## Table of change in volume per atom, substitution energy and distance to the site's neighbours: point defects in crystals that contain silicon

We calculated change in volume per atom, substitution energy and distance to the site's neighbours for 14 point defects in crystals that contain silicon with PET-OMat-S+D3(BJ), running UPET 0.3.1. The values follow.

| crystal | crystal structure | defect | change in volume (%) | substitution energy (eV) | mean distance to neighbours (Å) |
|---|---|---|---|---|---|
| SiO2 | C2 | B-doped, cell of 24 atoms | -8.185 | 3.805 | 1.47 |
| SiPBr | Ima2 | S-doped, cell of 30 atoms | -1.614 | -0.043 | 2.16 |
| TiSiC2 | P3m1 | V-doped, cell of 48 atoms | -0.686 | 0.314 | 1.93 |
| Si4SnC5 | R3m | In-doped, cell of 40 atoms | -0.047 | 0.936 | 2.13 |
| SiGe | P3m1 | As-doped, cell of 36 atoms | 0.052 | 0.322 | 2.44 |
| SiC | Imm2 | Ga-doped, −3% biaxial strain in the (110) plane, cell of 32 atoms | 0.757 | 2.674 | 1.97 |
| CoSi | P2_13 | Ga-doped, cell of 32 atoms | 0.864 | 0.814 | 2.55 |
| ScInSi2O7 | C2 | Pb-doped, cell of 44 atoms | 1.625 | 1.987 | 2.43 |
| Na2AlInSi4O12 | C2 | Sr-doped, cell of 40 atoms | 1.637 | -1.151 | 2.50 |
| MgZnSiGeO6 | R3 | Cd-doped, cell of 40 atoms | 2.615 | 4.271 | 2.25 |
| V2SiS2N2 | P-6m2 | Se-doped, −2.4% biaxial strain in the (0001) plane, cell of 28 atoms | 2.630 | 7.397 | 2.12 |
| MgCu2SiS4 | Pmn2_1 | In-doped, cell of 32 atoms | 2.797 | 0.852 | 2.44 |
| Si3Ge3N8 | Cc | S-doped, cell of 28 atoms | 4.310 | 3.009 | 2.18 |
| SiCO4 | P2_1 | Al-doped, cell of 24 atoms | 14.853 | -4.557 | 1.75 |

No clear link between change in volume per atom and distance to the site's neighbours appears here. Of all entries, Ga-doped CoSi has the largest distance to the site's neighbours (2.55 Å) and B-doped SiO2 the smallest (1.47 Å).